Table of density, minimum optical phonon frequency and lattice parameter c for crystals of space group I-42d that contain sulfur

The following table gives calculated values of density, minimum optical phonon frequency and lattice parameter c for 9 crystals of space group I-42d that contain sulfur. All calculations used PBEsol and were run in GPAW.

| crystal | density (g/cm³) | min. optical phonon at Γ (cm⁻¹) | c (Å) |
|---|---|---|---|
| SiS2 | 2.36 | 114 | 8.6241 |
| KInS2 | 3.22 | 59 | 8.7721 |
| GeS2 | 3.24 | 89 | 9.0379 |
| Be2SeS | 3.44 | 156 | 9.9825 |
| SnS2 | 3.71 | 63 | 10.0533 |
| LiGaS2 | 2.91 | 109 | 10.2855 |
| GaCuS2 | 4.41 | 81 | 10.5523 |
| AgGaS2 | 4.73 | 33 | 10.5735 |
| Ga2GeS | 4.56 | 70 | 11.3506 |

Of all entries, AgGaS2 has the highest density (4.73 g/cm³) and SiS2 the lowest (2.36 g/cm³). A larger lattice parameter c mostly goes with a higher density in this table. The trend does not hold for every pair. LiGaS2 has the larger lattice parameter c (10.2855 Å against 9.0379 Å), yet its density is lower than that of GeS2 (2.91 g/cm³ against 3.24 g/cm³). The series SiS2 2.36 g/cm³, GeS2 3.24 g/cm³, SnS2 3.71 g/cm³ varies only one element down a group of the periodic table. The density rises at every step. Averaged over the 4 crystals that contain gallium, the density is 4.15 g/cm³, compared with 3.19 g/cm³ for the remaining crystals.